### Computed density of states near the Fermi level and density for crystals of space group Cmmm

Calculations with LDA in the unnamed code have now been completed for 16 crystals of space group Cmmm, and the table presents the resulting density of states near the Fermi level and density.

\begin{tabular}{lrr}
\hline
crystal & DOS within 0.2 eV of the Fermi level (states/eV per atom) & density (g/cm³) \\
\hline
WMoSi4 & 0.082 & 8.28 \\
TiNbO4 & 0.550 & 5.27 \\
NbSbTe4 & 0.481 & 6.32 \\
NbSbS4 & 0.311 & 4.31 \\
TaW & 0.657 & 18.76 \\
NbVO4 & 0.583 & 5.49 \\
Fe2NiPt & 0.701 & 12.84 \\
NbSbSe4 & 0.374 & 5.74 \\
AlAu & 0.209 & 11.52 \\
Te & 0.546 & 6.88 \\
HfTi3N4 & 0.391 & 8.14 \\
TaRe & 0.529 & 19.53 \\
WSiGe & 0.174 & 11.35 \\
La3Sn7 & 0.519 & 7.75 \\
TaVO4 & 0.580 & 7.75 \\
TiTaSi2 & 0.513 & 8.13 \\
\hline
\end{tabular}

The values of density are bounded by those of TaRe and NbSbS4, at 19.53 g/cm³ and 4.31 g/cm³ respectively. The data do not show any evident connection between the density of states near the Fermi level and the density. A distinction can be drawn between the 4 crystals that contain tantalum, with a mean density of 13.54 g/cm³, and the rest, with 7.82 g/cm³.